The table below summarises the minimum optical phonon frequency, maximum zone-centre phonon frequency without LO shift and volume per atom of 17 crystals of space group P-6m2. All values were obtained from PBEsol calculations performed in the unnamed code.

| crystal | min. optical phonon at Γ (cm⁻¹) | max. phonon at Γ, no LO shift (cm⁻¹) | volume per atom (Å³) |
|---|---|---|---|
| TaVB2 | 214.94 | 730 | 13.1 |
| Ta2NbCN2 | 122.90 | 691 | 10.8 |
| Zr2TaSbN4 | -81.82 | 676 | 12.5 |
| TaNb2CN2 | 134.04 | 675 | 10.8 |
| Nb6AlSiC4 | 68.72 | 674 | 13.0 |
| TaMo2N3 | 90.47 | 621 | 10.1 |
| HfGeN2 | -257.11 | 575 | 12.3 |
| TaNi6Si4 | 98.86 | 459 | 11.7 |
| TiNi6Si4 | 118.77 | 459 | 11.7 |
| Mg4Se3S | 67.27 | 285 | 23.6 |
| CuRu3 | 104.82 | 285 | 13.0 |
| SrCdSi | 93.63 | 279 | 26.1 |
| Ti12TlCd2Sn | 70.77 | 259 | 17.4 |
| Zn2PI | 11.27 | 224 | 20.4 |
| RbGe2AsBr2 | 52.05 | 202 | 27.2 |
| SrPtSb | 74.72 | 192 | 26.1 |
| BaPtSb | 56.66 | 179 | 28.8 |

A larger volume per atom is, for the most part, accompanied by a lower maximum zone-centre phonon frequency without LO shift. One exception is TaVB2 relative to TaNi6Si4. The volume per atom is 13.1 Å³ for TaVB2 and 11.7 Å³ for TaNi6Si4, but the maximum zone-centre phonon frequency without LO shift of TaVB2, 730 cm⁻¹, is higher than the 459 cm⁻¹ of TaNi6Si4. TaVB2 and CuRu3 have nearly the same volume per atom (13.1 Å³ and 13.0 Å³) but clearly different values of the maximum zone-centre phonon frequency without LO shift (730 cm⁻¹ and 285 cm⁻¹). Where a phonon frequency in the table is negative, it is to be read as imaginary. An imaginary frequency implies that this form of the structure is not stable. It should be borne in mind that such calculations cannot show whether every crystal considered here can be made, and some are purely hypothetical.